## Calculated Poisson's ratio, bulk modulus, formation energy and shear modulus for crystals of four elements

For 19 crystals of four elements, I calculated Poisson's ratio, bulk modulus, formation energy and shear modulus with PET-OMat-S+D3(BJ) in UPET 0.3.1, and the table collects them.

| crystal | structure | Poisson's ratio | bulk modulus (GPa) | formation energy (eV/atom) | shear modulus (GPa) |
|---|---|---|---|---|---|
| CsRbPb2Cl6 | Pmn2_1 | 0.302 | 17.6 | -1.7891 | 8.1 |
| Y2ScAlN4 | P2/m | 0.239 | 182.9 | -1.6737 | 115.4 |
| Zr3HfSi4S4 | I4mm | 0.193 | 132.4 | -1.3809 | 102.2 |
| Mg2PbI3Br3 | Pm | 0.293 | 17.0 | -1.3695 | 8.2 |
| Sr2AlIn3S8 | Pm | 0.267 | 37.9 | -1.2609 | 20.9 |
| WMo3Se2S6 | P-6m2 | 0.240 | 59.7 | -0.8912 | 37.6 |
| YGa2InN4 | I-4 | 0.339 | 140.5 | -0.6622 | 50.5 |
| Sb2S2IBr | Pmn2_1 | 0.277 | 22.1 | -0.5963 | 11.6 |
| MgZn3Hg2Se6 | P31m | 0.341 | 53.7 | -0.5554 | 19.0 |
| W2Mo2Te3Se5 | P3m1 | 0.243 | 54.5 | -0.4340 | 33.9 |
| SrCa2MgSi2 | Pmc2_1 | 0.220 | 38.5 | -0.4107 | 26.5 |
| BiSbSe2S | P2/m | 0.281 | 36.5 | -0.3723 | 18.7 |
| Al2InAs2P | I-4m2 | 0.290 | 70.7 | -0.3562 | 34.6 |
| Ga3In3Te4Se2 | Cm | 0.256 | 22.4 | -0.3447 | 13.0 |
| LiInBi8Te14 | P2/m | 0.300 | 41.5 | -0.2830 | 19.1 |
| Ga5Sb2AsP2 | P1 | 0.246 | 63.2 | -0.2274 | 38.7 |
| Al2InSbAs2 | I-4m2 | 0.286 | 60.0 | -0.1936 | 29.9 |
| GaIn5As5P | P3m1 | 0.292 | 56.5 | -0.1741 | 27.2 |
| AlGa2In3Sb6 | P3m1 | 0.302 | 44.3 | -0.0305 | 20.1 |

Y2ScAlN4 has the highest bulk modulus here (182.9 GPa), and Mg2PbI3Br3 the lowest (17.0 GPa). There is a tendency for shear modulus and bulk modulus to rise together: where the shear modulus is higher, the bulk modulus is usually higher too. Against the tendency, Sr2AlIn3S8 and MgZn3Hg2Se6 stand the other way round in bulk modulus: Sr2AlIn3S8 has the higher shear modulus (20.9 GPa vs. 19.0 GPa), but a bulk modulus of 37.9 GPa, which is lower than 53.7 GPa.